# Results for oxygen-doped crystals: distance to the site's neighbours and maximum gap near the Fermi level

This table holds calculated values of distance to the site's neighbours and maximum gap near the Fermi level for 10 oxygen-doped crystals. The calculations used PBE and were run in VASP.

```
crystal   crystal structure                                                                 defect  mean distance to neighbours (Å)  max. gap near the Fermi level (eV)
Hf3Si3N8                 R3                                              O-doped, cell of 28 atoms                           1.9231                                2.37
Al2PN                    Cm  O-doped, −2.25% biaxial strain in the (10-10) plane, cell of 32 atoms                           2.0283                                0.21
AlN                wurtzite                                              O-doped, cell of 36 atoms                           1.9618                                3.56
Sc5InN6                Cmmm                                              O-doped, cell of 24 atoms                           2.3257                                0.48
ScAlN2                 R-3m                                              O-doped, cell of 28 atoms                           2.2111                                0.94
Si3N4                 I-43d                                              O-doped, cell of 28 atoms                           1.8359                                3.62
Ga3AlN4                  Pm                                              O-doped, cell of 32 atoms                           2.0406                                1.97
ScN             zinc blende                                              O-doped, cell of 32 atoms                           2.1442                                2.27
GaP             zinc blende                                              O-doped, cell of 32 atoms                           2.1637                                0.52
Sc2InN3              I4/mmm                                              O-doped, cell of 30 atoms                           2.3545                                0.69
```

The distance to the site's neighbours is largest for O-doped Sc2InN3 at 2.3545 Å and smallest for O-doped Si3N4 at 1.8359 Å. Crystals with a larger maximum gap near the Fermi level mostly have a smaller distance to the site's neighbours. O-doped ScAlN2 and O-doped Al2PN go against this tendency. O-doped ScAlN2 has the larger maximum gap near the Fermi level (0.94 eV against 0.21 eV), yet its distance to the site's neighbours, 2.2111 Å, is larger than that of O-doped Al2PN, 2.0283 Å.